### Crystals of two elements compared by density, formation energy and volume per atom

For 18 crystals of two elements, the density, formation energy and volume per atom were calculated with PET-OMAD-S, using UPET. The results are collected in the table that follows. The mean atomic mass in the table is not a result of the calculations. It follows directly from the chemical formula.

| crystal | structure | density (g/cm³) | formation energy (eV/atom) | volume per atom (Å³) | mean atomic mass (u) |
|---|---|---|---|---|---|
| Si9Ge | I-4m2 | 2.7 | 0.003 | 20.266 | 32.54 |
| V2N | R-3m | 6.2 | -1.021 | 10.275 | 38.63 |
| Ti2Ge | Fd-3m | 5.3 | -0.048 | 17.482 | 56.12 |
| Si5Sn3 | R3m | 4.1 | 0.130 | 25.040 | 62.07 |
| RuSi | Pnma | 8.1 | -0.653 | 13.225 | 64.58 |
| MgPd | CsCl type | 7.0 | -0.699 | 15.536 | 65.36 |
| Si7Sn5 | P3m1 | 4.3 | 0.167 | 25.521 | 65.85 |
| AlIn | Cmmm | 5.5 | 0.196 | 21.528 | 70.90 |
| Zr5Be | R32 | 6.3 | 0.064 | 20.289 | 77.52 |
| Al5Tl2 | C2/m | 6.2 | 0.147 | 20.682 | 77.67 |
| CuRu3 | Pmm2 | 11.8 | 0.238 | 12.947 | 91.69 |
| CdAs | rock salt | 7.2 | 0.138 | 21.556 | 93.67 |
| CuAg3 | Cu3Au type | 10.5 | 0.073 | 15.358 | 96.79 |
| Sc3Ta2 | P3m1 | 8.1 | 0.177 | 20.322 | 99.35 |
| In2Sn | antifluorite | 6.4 | 0.055 | 29.918 | 116.12 |
| LuSe | wurtzite | 7.4 | -1.173 | 28.465 | 126.97 |
| Ti2W3 | I4/mmm | 13.6 | 0.006 | 15.833 | 129.45 |
| AgW6 | Fmmm | 18.2 | 0.169 | 15.821 | 172.99 |

As a rule, though not without exceptions, the density rises with the mean atomic mass. The trend fails for Al5Tl2 against RuSi: Al5Tl2 leads in mean atomic mass (77.67 u against 64.58 u), but its density is lower (6.2 g/cm³ against 8.1 g/cm³).

Density is the mean atomic mass divided by the volume per atom. For Al5Tl2 the volume per atom is 20.682 Å³, while for RuSi it is 13.225 Å³, and this difference more than offsets the heavier atoms of Al5Tl2, making it the less dense crystal. Among these crystals, AgW6 has the highest density, at 18.2 g/cm³, and Si9Ge the lowest, at 2.7 g/cm³. Those 4 crystals that contain silicon average 4.8 g/cm³ in density, while the remaining ones average 8.6 g/cm³.